The table lists 9 crystals of space group Cm together with their mean nearest-neighbour distances, as calculated with MACE-MPA-0 in MACE. The mean atomic mass is given by the formula of each crystal and is not an output of the calculations.

| crystal | mean nearest-neighbour distance (Å) | mean atomic mass (u) |
|---|---|---|
| GeSnSb2Se5 | 2.7018 | 92.19 |
| AlGa4BSb6 | 2.5560 | 87.27 |
| ZrHf4Ti3O4 | 2.2073 | 84.40 |
| La5ScO9 | 2.2750 | 58.90 |
| GaIn3O6 | 2.0400 | 51.02 |
| TaNbO5 | 1.8966 | 50.55 |
| Al2AsP | 2.3994 | 39.96 |
| ScZn2Al3O8 | 1.9307 | 27.48 |
| Al2B3N5 | 1.5596 | 15.64 |

Where the mean atomic mass is higher, the mean nearest-neighbour distance is usually larger too. The trend does not hold for ZrHf4Ti3O4 compared with Al2AsP. With 84.40 u against 39.96 u, ZrHf4Ti3O4 has the higher mean atomic mass, but its mean nearest-neighbour distance of 2.2073 Å is smaller than that of Al2AsP, which is 2.3994 Å.

Not every crystal in this list is known to be makeable, and calculations like these cannot tell us. Some exist only on paper.